**Crystals of space group I-4 and their mean nearest-neighbour distance, Debye temperature, band gap and elastic constant C11**

In this section I turn to 12 crystals of space group I-4. Their mean nearest-neighbour distance, Debye temperature, band gap and elastic constant C11, as listed below, come from calculations with GFN1-xTB that I carried out in tblite.

```
crystal    mean nearest-neighbour distance (Å)  elastic Debye temperature (K)  band gap (eV)  C11 (GPa)
Si4PbC5                                  1.958                          685.9            2.2      318.1
Si4Ge5Sn                                 2.471                          342.5            0.4      118.4
Si5PbN8                                  1.790                          612.8            2.3      260.8
Si5SnN8                                  1.773                          640.3            2.6      253.7
ZrSi4GeN8                                1.780                          531.2            2.1      231.4
Si5CN8                                   1.674                          920.7            2.9      344.9
Si9Sn                                    2.428                          468.6            0.4      135.4
Si4SnC5                                  1.930                          783.6            2.0      326.7
TiSi4GeN8                                1.773                          677.3            1.4      253.1
ZrSi5N8                                  1.779                          603.5            1.8      249.4
Si4GePbN8                                1.790                          570.9            2.2      238.2
HfSi5N8                                  1.776                          568.0            2.0      252.6
```

Looking down the table, I see that the crystals with a higher Debye temperature mostly show a higher elastic constant C11 too. A counterexample: TiSi4GeN8 (Debye temperature 677.3 K, elastic constant C11 253.1 GPa) and Si5PbN8 (Debye temperature 612.8 K, elastic constant C11 260.8 GPa). The Debye temperature of TiSi4GeN8 is higher, yet its elastic constant C11 is lower.